This table holds calculated effective electron mass, effective hole mass and band gap for 16 crystals of space group C2, obtained with PBEsol in VASP.

```
crystal       electron mass (mₑ)  hole mass (mₑ)  band gap (eV)
Hf2CO6                      1.61             2.8            4.0
LaLuTa2O8                   1.43             2.0            3.9
LaYNb2O8                    1.25             1.8            3.5
Zr3Si3N8                    0.65             1.4            1.5
BiSbS3                      0.29             0.6            0.7
Al2In2Se3S3                 0.09             0.6            0.7
GaAlN2                      0.24             0.5            2.2
YAlN2                       0.66             0.5            1.9
Al2Cu2TeS3                  0.22             0.4            1.2
BaLaBiH8                    0.59             0.4            0.8
Al4GaSb2AsP2                0.19             0.2            0.7
LiIn5Te8                    0.09             0.2            0.4
ZnSiSbAs                    0.06             0.2            0.3
Mg2GeSnAs2P2                0.10             0.2            1.0
AlGa2As2P                   0.09             0.2            1.2
Cd2Ge2AsP3                  0.05             0.1            0.5
```

On the whole, the band gap rose with the effective electron mass, though not in every case. A counterexample was BiSbS3 compared with AlGa2As2P. Its effective electron mass of 0.29 mₑ exceeded the 0.09 mₑ of AlGa2As2P, but its band gap of 0.7 eV was smaller than the 1.2 eV of AlGa2As2P. A further exception appeared when BaLaBiH8 was compared with Al2Cu2TeS3. Despite the larger effective electron mass of BaLaBiH8 (0.59 mₑ, against 0.22 mₑ for Al2Cu2TeS3), the band gap of BaLaBiH8 came out smaller: 0.8 eV for BaLaBiH8 and 1.2 eV for Al2Cu2TeS3. Averaged over the 3 crystals that contain oxygen, the band gap was 3.8 eV, compared with 1.0 eV for the others. At the top of the range in band gap stood Hf2CO6 with 4.0 eV, and at the bottom ZnSiSbAs with 0.3 eV.